For 11 crystals that contain magnesium, the mean nearest-neighbour distance, density and effective hole mass given below were obtained from LDA calculations carried out in SIESTA.

| crystal | structure | mean nearest-neighbour distance (Å) | density (g/cm³) | hole mass (mₑ) |
|---|---|---|---|---|
| Mg4AsBr3Cl2 | P-62m | 2.54 | 3.17 | 2.80 |
| Mg4Si2GeSnN8 | P1 | 1.85 | 4.10 | 1.88 |
| MgGeO2 | Cm | 1.98 | 4.66 | 1.59 |
| KMgHBr2 | Pmmm | 2.50 | 3.40 | 1.37 |
| Mg2ZnCdS4 | Pm | 2.39 | 3.35 | 0.63 |
| MgHg2S3 | Pmn2_1 | 2.46 | 6.06 | 0.40 |
| Mg5Hg3SeS7 | P3m1 | 2.47 | 4.50 | 0.36 |
| CaMgSe2 | P4/mmm | 2.82 | 4.12 | 0.30 |
| MgCd2Se3 | I-4m2 | 2.59 | 4.99 | 0.26 |
| BaMg2As2 | P-3m1 | 2.81 | 4.30 | 0.25 |
| MgCd2Te3 | I-4m2 | 2.78 | 5.29 | 0.23 |

Mg4AsBr3Cl2 and MgCd2Te3 mark the two ends of the effective hole mass range, at 2.80 mₑ and 0.23 mₑ respectively. Effective hole mass and mean nearest-neighbour distance are negatively correlated in this set: crystals whose effective hole mass is larger mostly have a smaller mean nearest-neighbour distance. One exception concerns Mg4AsBr3Cl2 and Mg2ZnCdS4. The effective hole mass is larger for Mg4AsBr3Cl2 (2.80 mₑ) than for Mg2ZnCdS4 (0.63 mₑ), whereas the mean nearest-neighbour distance is larger for Mg4AsBr3Cl2 (2.54 Å) than for Mg2ZnCdS4 (2.39 Å). For the crystals that contain selenium, 3 in number, the effective hole mass averages 0.31 mₑ. The others average 1.14 mₑ.